Computed mean nearest-neighbour distance and band gap of films that contain phosphorus

Recorded below are the mean nearest-neighbour distance and band gap of 8 films that contain phosphorus. Every value was calculated with PBE using the unnamed code.

```
crystal            crystal structure    film  mean nearest-neighbour distance (Å)  band gap (eV)
TaNbP2(010)                     Imm2  10.0 Å                                2.481            0.0
Al2AsP(11-20)                   R-3m  16.4 Å                                2.507            0.0
TaNb2P3(11-20)                 P-6m2   5.0 Å                                2.499            0.0
In3AsP2(11-20)                  P3m1   6.4 Å                                2.580            0.7
BeCdSn2P4(100)                   I-4   5.7 Å                                2.311            0.9
Ga2InAs2P(11-20)                P3m1   8.2 Å                                2.460            1.1
GaAlP2(11-20)                   P3m1   5.8 Å                                2.348            1.2
Ga5InAs3P3(10-10)               P31m  12.0 Å                                2.407            1.3
```

Sorting the table by band gap shows the mean nearest-neighbour distance decreasing for the most part. The tendency fails for In3AsP2(11-20) relative to TaNbP2(010): the band gap is larger for In3AsP2(11-20) (0.7 eV, as against 0.0 eV), whereas the mean nearest-neighbour distance is larger (2.580 Å, as against 2.481 Å).